Given below are formation energy, density and volume per atom of 18 crystals that contain zinc, as calculated with PBEsol using VASP 6.6.1. Mean atomic masses are taken from the formulas, not from the calculations.

| crystal | structure | formation energy (eV/atom) | density (g/cm³) | volume per atom (Å³) | mean atomic mass (u) |
|---|---|---|---|---|---|
| NaZnP | P4/nmm | -0.41 | 3.6 | 18.3 | 39.8 |
| ZnBe3O4 | Pm | -2.41 | 4.0 | 8.0 | 19.6 |
| ZnCu2SiS4 | Pmn2_1 | -0.59 | 4.1 | 17.6 | 43.6 |
| BaZnAsI | Pmm2 | -0.76 | 4.5 | 37.7 | 101.1 |
| ZnAg2SiS4 | Pmn2_1 | -0.50 | 4.5 | 20.1 | 54.7 |
| Zn2SeS | Cm | -0.73 | 4.8 | 20.8 | 60.4 |
| Sc2ZnGeN4 | P-6m2 | -0.74 | 4.9 | 12.2 | 35.5 |
| Mg2ZnPd | P4/mmm | -0.42 | 5.6 | 16.3 | 55.1 |
| Zn12Te10SeS | P1 | -0.44 | 5.6 | 26.6 | 90.5 |
| MgZnCd2O4 | P-4m2 | -1.53 | 5.6 | 13.9 | 47.3 |
| Mg2ZnCdHg2Te6 | Pmn2_1 | -0.43 | 5.8 | 33.0 | 116.1 |
| ZnCd5As2P2 | Cmmm | 0.04 | 6.0 | 23.1 | 83.9 |
| Zn3HgTeSe3 | Cm | -0.46 | 6.2 | 25.3 | 95.2 |
| ZnNi4O5 | C2/m | -0.71 | 7.0 | 9.0 | 38.0 |
| MgZn2Pd | Heusler | -0.37 | 7.4 | 14.7 | 65.4 |
| Nb4Zn3Ga6Si3 | Pmm2 | -0.32 | 7.5 | 14.9 | 66.9 |
| ZnCu3 | Pmmm | -0.05 | 9.0 | 11.8 | 64.0 |
| ZnCu6 | R-3m | -0.01 | 9.1 | 11.6 | 63.8 |

Where the mean atomic mass is higher, the volume per atom is usually larger as well. Compare ZnCu3 (mean atomic mass 64.0 u, volume per atom 11.8 Å³) with NaZnP (mean atomic mass 39.8 u, volume per atom 18.3 Å³). ZnCu3 has the higher mean atomic mass, yet the smaller volume per atom. The 3 crystals that contain tellurium have a mean volume per atom of 28.3 Å³, the others a mean of 16.7 Å³. Whether each of these crystals can be made is not shown by such calculations, and some are known only on paper.